# Minimum optical phonon frequency and mean nearest-neighbour distance for a set of crystals that contain germanium

For 8 crystals that contain germanium, the table gives the minimum optical phonon frequency and mean nearest-neighbour distance. These are calculated values, obtained with LAK in VASP 6.6.1.

| crystal | structure | min. optical phonon at Γ (cm⁻¹) | mean nearest-neighbour distance (Å) |
|---|---|---|---|
| SiGeSn2 | P3m1 | 48.9 | 2.66 |
| TiPtGe | half-Heusler | 210.1 | 2.60 |
| HfNiGe | half-Heusler | 190.3 | 2.55 |
| SiGe | R-3m | 105.0 | 2.42 |
| TiGeO3 | cubic perovskite | -249.5 | 2.11 |
| Zr3GeO8 | P-43m | 143.6 | 1.98 |
| MgGeN2 | P3m1 | 172.0 | 1.89 |
| HfSi2GeO8 | Immm | 75.4 | 1.83 |

At 210.1 cm⁻¹, TiPtGe tops the table in minimum optical phonon frequency, while TiGeO3 sits at the bottom with -249.5 cm⁻¹. Within this table, the minimum optical phonon frequency and the mean nearest-neighbour distance look unrelated. The phonon frequencies below follow the usual convention, with imaginary values printed as negative numbers. Their presence means this form of the structure is not stable.